### Outward shift of the neighbours, maximum gap near the Fermi level and maximum shift of a host atom across a set of point defects in crystals that contain germanium

The 9 point defects in crystals that contain germanium in the following table are characterised by their outward shift of the neighbours, maximum gap near the Fermi level and maximum shift of a host atom, each value being the result of a calculation with PBE in Quantum ESPRESSO 7.5.

| crystal | crystal structure | defect | mean outward shift of neighbours (Å) | max. gap near the Fermi level (eV) | max. shift of a host atom (Å) |
|---|---|---|---|---|---|
| Zr3Ge3N8 | C2 | Ge vacancy (site 2 of 2), cell of 27 atoms | 0.23 | 0.96 | 1.089 |
| GeO2 | Pa-3 | Ge vacancy, cell of 23 atoms | 0.16 | 0.95 | 0.170 |
| Si3Ge3N8 | R-3m | Si vacancy (6-fold site), cell of 27 atoms | 0.14 | 0.80 | 0.139 |
| Ge4TeSe2S | R3m | Ge vacancy (site 4 of 4), cell of 31 atoms | 0.10 | 0.58 | 0.459 |
| Si5GeN8 | Pm | Ge-on-Si antisite (site 5 of 5), cell of 28 atoms | 0.08 | 3.88 | 0.090 |
| PbGeO3 | R3c | Pb vacancy, cell of 29 atoms | 0.04 | 0.43 | 0.739 |
| Mg2SiGeN4 | Pc | N vacancy (site 4 of 4), cell of 31 atoms | -0.04 | 1.73 | 0.136 |
| HfGeO4 | Cmmm | Ge-on-Hf antisite, cell of 24 atoms | -0.10 | 1.41 | 0.141 |
| TiPtGe | half-Heusler | Pt vacancy, cell of 23 atoms | -0.14 | 0.63 | 0.199 |

Of the crystals listed, the Ge-on-Si antisite in Si5GeN8 has the largest maximum gap near the Fermi level, 3.88 eV, and the Pb vacancy in PbGeO3 the smallest, at 0.43 eV. Comparing the maximum gap near the Fermi level with the maximum shift of a host atom, one finds that a larger maximum gap near the Fermi level goes with a smaller maximum shift of a host atom in most of the table. The tendency does not hold everywhere. Compared with the Pt vacancy in TiPtGe, the Ge vacancy in Zr3Ge3N8 has the larger maximum gap near the Fermi level (0.96 eV against 0.63 eV) but a maximum shift of a host atom that is larger, 1.089 Å against 0.199 Å. With respect to maximum gap near the Fermi level, the Ge vacancy in Zr3Ge3N8 and the Ge vacancy in GeO2 are almost alike, at 0.96 eV and 0.95 eV, yet the maximum shift of a host atom is 1.089 Å for the one and 0.170 Å for the other. Averaged over the 3 crystals that contain silicon, the maximum gap near the Fermi level comes to 2.14 eV, compared with 0.83 eV for the remainder.